For each of 6 crystals of the CsCl type, maximum zone-centre phonon frequency without LO shift, band gap and lattice parameter a are given. These were obtained with MS2, run in GPAW.

```
crystal  max. phonon at Γ, no LO shift (cm⁻¹)  band gap (eV)  a (Å)
WMo                                    191.63            0.0  3.144
TlCl                                    50.72            2.1  3.800
NbMo                                   259.32            0.0  3.207
TlBr                                    36.40            1.9  3.954
TaMo                                   231.99            0.0  3.199
TlI                                     27.86            1.6  4.185
```

Down one group of the periodic table, with all else fixed, the band gap decreases steadily: TlCl 2.1 eV, TlBr 1.9 eV, TlI 1.6 eV. Where the band gap is larger, the lattice parameter a is usually larger as well. The trend is not followed by TlCl and TlI. The band gap of TlCl is larger (2.1 eV, against 1.6 eV for TlI), while the lattice parameter a of TlCl, at 3.800 Å, is smaller than the 4.185 Å of TlI. The 3 crystals that contain molybdenum have a mean band gap of 0.0 eV, the others a mean of 1.9 eV.